Point defects in crystals that contain oxygen compared by maximum atomic spin moment and gap between filled and empty levels

What follows is a table of maximum atomic spin moment and gap between filled and empty levels for 10 point defects in crystals that contain oxygen, all of it calculated with HSE06 in the unnamed plane-wave code. The geometries were relaxed beforehand, using r2SCAN.

| crystal | crystal structure | defect | max. spin moment of an atom (μB) | gap between filled and empty levels (eV) |
|---|---|---|---|---|
| FeBO3 | R-3c | B-on-Fe antisite, cell of 40 atoms | 4.1 | 3.6 |
| ZnO | wurtzite | Co-doped, cell of 48 atoms | 2.6 | 2.0 |
| LuYTa2O8 | C2 | middle pair of N dopants, cell of 24 atoms | 1.3 | 2.0 |
| WSnO5 | Cm | In-doped, cell of 42 atoms | 0.9 | 2.0 |
| LaAlO3 | R-3c | 25% Ru | 0.7 | 1.8 |
| ZrO2 | Pca2_1 | 25% Ca | 0.7 | 0.2 |
| Y2Ti2O7 | Fd-3m | F-doped, cell of 44 atoms | 0.3 | 1.2 |
| SrTiO3 | I4/mcm | Zn-doped, cell of 40 atoms | 0.2 | 0.0 |
| BaTiO3 | Amm2 | In-doped, cell of 40 atoms | 0.1 | 0.0 |
| CaCl2O4 | – | Ca vacancy, sheet, cell of 27 atoms | 0.1 | 0.0 |

The gap between filled and empty levels and the maximum atomic spin moment largely move in step: the larger the one, the larger the other, as a rule. The tendency does not hold for F-doped Y2Ti2O7 compared with ZrO2 with 25% Ca. Although the gap between filled and empty levels of F-doped Y2Ti2O7 is larger (1.2 eV against 0.2 eV), its maximum atomic spin moment, 0.3 μB, is smaller than the 0.7 μB of ZrO2 with 25% Ca. Splitting the table in two, I get a mean gap between filled and empty levels of 0.4 eV for the 3 crystals that contain titanium and of 1.7 eV for the rest.